Crystals of four elements: effective hole mass and minimum optical phonon frequency from calculation

Each of the 7 crystals of four elements in this table has its effective hole mass and minimum optical phonon frequency from a rev-vdW-DF2 calculation run in Quantum ESPRESSO 7.5.

```
crystal,structure,hole mass (mₑ),min. optical phonon at Γ (cm⁻¹)
WMo3Te6Se2,P-6m2,1.403,16.03
WMoTe3S,P3m1,1.121,25.70
Mo2TeSeS2,P3m1,1.082,28.05
AlSiPS,P3m1,0.460,92.05
AlSnPS,P3m1,0.312,69.02
GaBAsN,Amm2,0.289,152.70
InBAsN,Amm2,0.201,120.69
```

Crystals with a larger effective hole mass tend to have a lower minimum optical phonon frequency. AlSiPS and AlSnPS do not fit the pattern. The effective hole mass of AlSiPS, 0.460 mₑ, is larger than that of AlSnPS, 0.312 mₑ, but its minimum optical phonon frequency is higher: 92.05 cm⁻¹ versus 69.02 cm⁻¹. The 3 crystals that contain tellurium have a mean minimum optical phonon frequency of 23.26 cm⁻¹, against 108.61 cm⁻¹ for the rest. WMo3Te6Se2 has the lowest minimum optical phonon frequency in the set, 16.03 cm⁻¹, while that of GaBAsN is the highest, at 152.70 cm⁻¹. Whether every crystal here can actually be made is a question these calculations cannot answer, and some are known only on paper.